# Static permittivity and lattice parameter c of crystals of space group Cc that contain nitrogen

Each row is one of 8 crystals of space group Cc that contain nitrogen, with its calculated static permittivity and lattice parameter c. The method was PBEsol, and the program was VASP.

| crystal | static relative permittivity | c (Å) |
|---|---|---|
| SiGeN2O | 6.82 | 4.99 |
| TiSiN2O | 9.04 | 5.09 |
| TiGeN2O | 9.27 | 5.24 |
| ZrSiN2O | 9.16 | 5.35 |
| HfGeN2O | 7.47 | 5.40 |
| Ti2N2O | 53.75 | 5.50 |
| HfSiGeN4 | 14.93 | 5.65 |
| SiGeSnN4 | 14.05 | 5.95 |

Crystals with a higher static permittivity tend to have a larger lattice parameter c. Compare TiGeN2O with HfGeN2O. The static permittivity is 9.27 for TiGeN2O and 7.47 for HfGeN2O. The lattice parameter c is 5.24 Å and 5.40 Å. So TiGeN2O has the higher static permittivity and yet the smaller lattice parameter c. The lattice parameter c ranges from 4.99 Å for SiGeN2O to 5.95 Å for SiGeSnN4.